I calculated the mean nearest-neighbour distance, band gap and formation energy of 8 crystals that contain yttrium with revPBE, using SIESTA 5.4.2, and the values are collected in the table below.

| crystal | structure | mean nearest-neighbour distance (Å) | band gap (eV) | formation energy (eV/atom) |
|---|---|---|---|---|
| Y2AlInN4 | Pmm2 | 2.2753 | 1.486 | -1.01 |
| SrYIr4C4 | F222 | 2.1874 | 0.000 | 0.06 |
| Na2YAuI6 | Fm-3m | 3.2516 | 1.379 | -1.10 |
| YRe2SiC | Cmcm | 2.2173 | 0.000 | -0.50 |
| Y3InN4 | Pmmm | 2.4324 | 0.812 | -1.30 |
| YRu3Si2 | P6/mmm | 2.5704 | 0.000 | -0.63 |
| YAl2InN4 | Pmmm | 2.2563 | 0.710 | -0.67 |
| SrYPt4C4 | F222 | 2.2663 | 0.000 | 0.22 |

I averaged the band gap separately: 0.000 eV for the 3 crystals that contain carbon, and 0.877 eV for the rest. Where the band gap is larger, the formation energy is mostly lower. One case that goes against this is Y2AlInN4 and Y3InN4: Y2AlInN4 has the larger band gap of the two (1.486 eV against 0.812 eV), yet its formation energy of -1.01 eV/atom is higher than the -1.30 eV/atom of Y3InN4.